## Calculated outward shift of the neighbours and maximum shift of a host atom of point defects in crystals that contain barium

Each row of the table is one of 8 point defects in crystals that contain barium. The columns give the outward shift of the neighbours and maximum shift of a host atom. These are results of PBE calculations in VASP.

| crystal | crystal structure | defect | mean outward shift of neighbours (Å) | max. shift of a host atom (Å) |
|---|---|---|---|---|
| Ba2LuNbO6 | Fm-3m | Lu-on-Ba antisite, cell of 30 atoms | -0.059 | 0.581 |
| BaSrH4 | P4/mmm | Sr-on-Ba antisite, cell of 24 atoms | -0.088 | 0.089 |
| BaTiO3 | P4mm | O vacancy (next to 2 Ti), cell of 29 atoms | 0.111 | 0.120 |
| BaSrNb2O6 | Fm-3m | O vacancy, cell of 29 atoms | -0.001 | 0.011 |
| BaZrO3 | P4/mmm | Ba vacancy, +1.5% biaxial strain in the (001) plane, cell of 29 atoms | 0.104 | 0.120 |
| Ba2SnPbO6 | C2/m | O vacancy (4-fold site), cell of 29 atoms | 0.002 | 0.648 |
| Ba2NbSnO6 | P4/mmm | Ba vacancy, cell of 29 atoms | 0.074 | 0.251 |
| Ba2SrTi3O9 | Pmm2 | Ba vacancy, cell of 29 atoms | 0.030 | 0.133 |

For these crystals, knowing the outward shift of the neighbours does not help to guess the maximum shift of a host atom. Group the crystals by whether they contain strontium. There are 3 that do, with a mean maximum shift of a host atom of 0.078 Å. The others have a mean maximum shift of a host atom of 0.344 Å.